# Screening crystals of four elements by effective hole mass, band gap, effective electron mass and formation energy

This screening covered 8 crystals of four elements. Their effective hole mass, band gap, effective electron mass and formation energy were computed with PBE in ABINIT 10.8.3 and are collected in the table.

```
crystal	hole mass (mₑ)	band gap (eV)	electron mass (mₑ)	formation energy (eV/atom)
Ga5InAs3P3 (P3m1)	0.10	0.46	0.037	-0.342
AlGa2InSe6 (Cm)	0.82	0.45	0.160	-0.549
AlAgSi2N4 (I-4)	1.05	1.70	0.330	-0.742
Ba2Zr2N3F3 (P-4m2)	1.14	1.75	0.537	-2.279
Ba2Hf2N3F3 (P-4m2)	1.21	2.24	0.534	-2.308
Ba3Ti2PbO9 (Amm2)	1.49	1.18	0.562	-2.564
ZrHfTi2O8 (I-4)	1.81	3.22	3.670	-3.212
VGaSi2O8 (I-4m2)	1.83	1.27	2.520	-2.139
```

- On the whole, the higher the formation energy, the smaller the band gap.
- Compare AlAgSi2N4 and Ba3Ti2PbO9. The formation energy of AlAgSi2N4 (−0.742 eV/atom) is higher than that of Ba3Ti2PbO9 (−2.564 eV/atom), but the band gap of AlAgSi2N4 (1.70 eV) is larger than that of Ba3Ti2PbO9 (1.18 eV).
- ZrHfTi2O8 has the largest band gap in the set, at 3.22 eV, while the smallest band gap belongs to AlGa2InSe6, at 0.45 eV.